**Elastic constant C13, transverse speed of sound and maximum zone-centre phonon frequency without LO shift of crystals of space group R-3 that contain oxygen**

The table summarizes the elastic constant C13, transverse speed of sound and maximum zone-centre phonon frequency without LO shift computed for 14 crystals of space group R-3 that contain oxygen, using the PET-OMat-S method as implemented in UPET.

| crystal | C13 (GPa) | transverse speed of sound (km/s) | max. phonon at Γ, no LO shift (cm⁻¹) |
|---|---|---|---|
| La2AlRuO6 | 131.4 | 3.0 | 707 |
| FeCoO3 | 126.5 | 4.2 | 667 |
| Li2TaNbO6 | 99.2 | 4.1 | 866 |
| Li2MoGeO6 | 95.3 | 4.7 | 822 |
| HfCoO3 | 88.7 | 2.7 | 636 |
| FeNiC2O6 | 68.5 | 3.7 | 1378 |
| MnCoC2O6 | 65.3 | 3.6 | 1376 |
| MnFeC2O6 | 61.2 | 3.6 | 1372 |
| Ba2Zr2Ge3O12 | 57.7 | 2.7 | 672 |
| LiFePO4 | 41.7 | 2.6 | 1214 |
| CsAlC2O6 | 34.0 | 3.0 | 1404 |
| RbAlC2O6 | 33.3 | 3.4 | 1408 |
| KAlC2O6 | 32.9 | 3.8 | 1410 |
| Ba2NiB6O12 | 29.2 | 3.0 | 1500 |

The highest maximum zone-centre phonon frequency without LO shift is found for Ba2NiB6O12 (1500 cm⁻¹), the lowest for HfCoO3 (636 cm⁻¹). A broad inverse correlation between elastic constant C13 and maximum zone-centre phonon frequency without LO shift is observed, with a higher elastic constant C13 mostly going together with a lower maximum zone-centre phonon frequency without LO shift. This tendency is not followed by La2AlRuO6 and HfCoO3. Although the elastic constant C13 of La2AlRuO6 is higher (131.4 GPa against 88.7 GPa), its maximum zone-centre phonon frequency without LO shift of 707 cm⁻¹ is higher than the 636 cm⁻¹ of HfCoO3. A further exception was found for Li2TaNbO6 and Ba2Zr2Ge3O12. The higher elastic constant C13 was obtained for Li2TaNbO6 (99.2 GPa against 57.7 GPa), yet its maximum zone-centre phonon frequency without LO shift (866 cm⁻¹) is higher than that of Ba2Zr2Ge3O12 (672 cm⁻¹). For the 6 crystals that contain carbon, the maximum zone-centre phonon frequency without LO shift averages 1391 cm⁻¹, against 886 cm⁻¹ for all other entries. The series KAlC2O6 1410 cm⁻¹, RbAlC2O6 1408 cm⁻¹, CsAlC2O6 1404 cm⁻¹ shows the maximum zone-centre phonon frequency without LO shift falling at each step as one element is replaced by the next heavier member of its group.